We calculated the work function and surface energy for 10 films that contain carbon and collected the results in the table below. The method was PBE, and the program was GPAW.

| crystal | crystal structure | film | work function (eV) | surface energy (J/m²) |
|---|---|---|---|---|
| ZrTa2C3(001) | Immm | 19.3 Å | 4.2 | 3.67 |
| MoC(11-20) | WC type | 8.8 Å | 4.2 | 3.35 |
| NbVC(11-20) | P3m1 | 4.5 Å | 3.5 | 3.01 |
| SiC(10-10) | NiAs type | 10.0 Å | 6.0 | 2.99 |
| TaNbCN(11-20) | R3m | 6.3 Å | 3.9 | 2.72 |
| ScVC2(11-20) | R-3m | 6.1 Å | 3.3 | 2.32 |
| HfC(110) | zinc blende | 5.4 Å | 3.4 | 1.99 |
| GeC(11-20) | R-3m | 13.0 Å | 4.4 | 1.30 |
| TiNb2CN2(110) | I4mm | 6.6 Å | 3.1 | 1.29 |
| Ge3C(11-20) | P6_3mc | 5.5 Å | 4.6 | 0.63 |

Of all the crystals, SiC(10-10) had the largest work function (6.0 eV), while TiNb2CN2(110) had the smallest (3.1 eV). In this set of crystals, the surface energy told us little about the work function. We saw no clear pattern between them.

Averaged over the 3 crystals that contain niobium, the work function was 3.5 eV. Averaged over the others, it was 4.3 eV. A close look at NbVC(11-20) and SiC(10-10) was useful. Their surface energy was almost equal, 3.01 J/m² and 2.99 J/m², yet the work function was 3.5 eV for NbVC(11-20) and 6.0 eV for SiC(10-10).